Sheets that contain tellurium and their mean nearest-neighbour distance, layer spacing and energy above the bulk

This table collects mean nearest-neighbour distance, layer spacing and energy above the bulk for 8 sheets that contain tellurium, each calculated with MACE-MPA-0+D3(BJ) in MACE 0.3.16.

```
crystal           form  mean nearest-neighbour distance (Å)  layer spacing (Å)  energy above the bulk (J/m²)
Bi3SbTe5Se    3 layers                                 3.02            10.1064                          0.45
Sb4Te5Se      3 layers                                 3.00             9.8899                          0.48
GeSnSb4Te8    2 layers                                 2.97            13.7180                          0.49
BiSbTeSe2     2 layers                                 2.91             9.6437                          0.40
Sc2Te3        2 layers                                 2.87            10.0326                          0.40
MnBi2Te2Se2   2 layers                                 2.85            13.2757                          0.49
Al2TeSe       4 layers                                 2.54             8.1855                          0.25
Al2GaInTeSe3  2 layers                                 2.50             8.2314                          0.25
```

For the 4 entries that contain antimony, the mean energy above the bulk comes to 0.46 J/m², while the rest come to 0.35 J/m². Crystals with a larger layer spacing mostly have a higher energy above the bulk as well. Compare Bi3SbTe5Se with Sb4Te5Se. Bi3SbTe5Se has the larger layer spacing, 10.1064 Å against 9.8899 Å, and still its energy above the bulk of 0.45 J/m² is lower than the 0.48 J/m² of Sb4Te5Se.